Listed below are the transverse speed of sound, bulk modulus, longitudinal speed of sound and formation energy of 15 crystals of two elements. All values were calculated with PET-OMat-S in UPET.

| crystal | transverse speed of sound (km/s) | bulk modulus (GPa) | longitudinal speed of sound (km/s) | formation energy (eV/atom) |
|---|---|---|---|---|
| BaSe (rock salt) | 2.08 | 35.3 | 3.62 | -2.05 |
| PdRu (P4/mmm) | 3.11 | 222.8 | 5.62 | 0.27 |
| Si3As4 (P-43m) | 3.12 | 55.2 | 5.13 | -0.01 |
| NiPb2 (Pnnm) | 1.29 | 49.4 | 2.60 | 0.08 |
| Si3N4 (P6_3/m) | 6.13 | 231.2 | 11.13 | -1.16 |
| Si7Sn5 (Cm) | 2.83 | 55.8 | 4.91 | 0.16 |
| TaP (I4_1md) | 3.25 | 206.0 | 5.72 | -0.92 |
| Pt2B (Pnnm) | 1.76 | 225.7 | 4.20 | -0.26 |
| PtIr7 (Fmm2) | 2.12 | 321.0 | 4.56 | 0.11 |
| CoIr3 (Cu3Au type) | 2.95 | 271.1 | 5.06 | 0.04 |
| SiGe (Pmma) | 3.70 | 72.2 | 6.10 | 0.02 |
| CoCu (Amm2) | 2.68 | 166.9 | 5.31 | 0.11 |
| TaRe2 (CdI2 type) | 2.51 | 284.6 | 4.82 | -0.06 |
| TaFe3 (Fm-3m) | 2.49 | 176.5 | 4.90 | -0.10 |
| NiB (Cmcm) | 3.83 | 258.2 | 7.45 | -0.22 |

Among these crystals, Si3N4 has the highest transverse speed of sound, at 6.13 km/s, and NiPb2 the lowest transverse speed of sound, at 1.29 km/s. A higher longitudinal speed of sound mostly goes with a higher transverse speed of sound. Against this tendency, CoCu has a higher longitudinal speed of sound than CoIr3 (5.31 km/s and 5.06 km/s) and still a lower transverse speed of sound (2.68 km/s and 2.95 km/s).